### Formation energy and net spin moment per atom for a set of crystals of space group Cmm2

We calculated the formation energy and net spin moment per atom for 12 crystals of space group Cmm2 using PBE in VASP, and the results are gathered in the table. The mean atomic mass is not a calculated result. It follows directly from the chemical formula.

| crystal | mean atomic mass (u) | formation energy (eV/atom) | net moment per atom (μB) |
|---|---|---|---|
| Fe8Co5Pd3 | 66 | 0.013 | 2.01 |
| ZrFe3Mo3Sn6 | 97 | −0.025 | 0.58 |
| ZrFe3Mo3Ge6 | 76 | −0.197 | 0.54 |
| ZrFe3Mo3Si6 | 55 | −0.344 | 0.49 |
| Ta2NbVO8 | 53 | −2.622 | 0.28 |
| Ti2VMoO8 | 31 | −2.563 | 0.25 |
| HfTiV2Se8 | 80 | −0.788 | 0.18 |
| HfTiV2O8 | 38 | −2.786 | 0.17 |
| Ti2IrRuO8 | 43 | −1.933 | 0.07 |
| NbIr2RuO8 | 59 | −1.330 | 0.05 |
| LuV2Co2B | 68 | −0.226 | 0.00 |
| Nb8MnOs6 | 129 | −0.209 | 0.00 |

Of all entries, Fe8Co5Pd3 has the highest formation energy (0.013 eV/atom) and HfTiV2O8 has the lowest formation energy (−2.786 eV/atom). By and large, the mean atomic mass and the formation energy rise together here: where the mean atomic mass is higher, the formation energy is usually higher too. Compare HfTiV2Se8 with Fe8Co5Pd3. The mean atomic mass is 80 u for HfTiV2Se8 and 66 u for Fe8Co5Pd3, so HfTiV2Se8 has the higher mean atomic mass. Even so, its formation energy is lower: −0.788 eV/atom against 0.013 eV/atom. Consider ZrFe3Mo3Si6 −0.344 eV/atom, ZrFe3Mo3Ge6 −0.197 eV/atom, ZrFe3Mo3Sn6 −0.025 eV/atom. Only one element differs between neighbours, moving down a group, and the formation energy grows at each step. The 5 crystals that contain oxygen have a mean formation energy of −2.247 eV/atom. The others average −0.254 eV/atom.